Computed minimum direct gap and effective electron mass of crystals that contain indium

This data set holds 7 crystals that contain indium with their minimum direct gap and effective electron mass, all calculated with optB88-vdW using SIESTA. The structures used here had first been relaxed with PBEsol.

| crystal | minimum direct gap (eV) | electron mass (mₑ) |
|---|---|---|
| LiInH2F2 (R3m) | 2.83 | 0.532 |
| Ga3InCu4O8 (P-3m1) | 1.22 | 0.493 |
| YScInN3 (P3m1) | 2.07 | 0.471 |
| Ca2In2O5 (Ima2) | 1.17 | 0.341 |
| Ba2In2O5 (Ima2) | 1.04 | 0.246 |
| Al6InSb5As2 (Imm2) | 0.86 | 0.113 |
| LiIn2CuTe4 (I-4) | 0.73 | 0.092 |

A larger minimum direct gap tended to go with a larger effective electron mass in this table. An example that did not follow was YScInN3 against Ga3InCu4O8. The minimum direct gap was 2.07 eV for YScInN3 and 1.22 eV for Ga3InCu4O8, yet the effective electron mass of YScInN3 (0.471 mₑ) was smaller than that of Ga3InCu4O8 (0.493 mₑ). The largest minimum direct gap in the table belonged to LiInH2F2 (2.83 eV), the smallest to LiIn2CuTe4 (0.73 eV).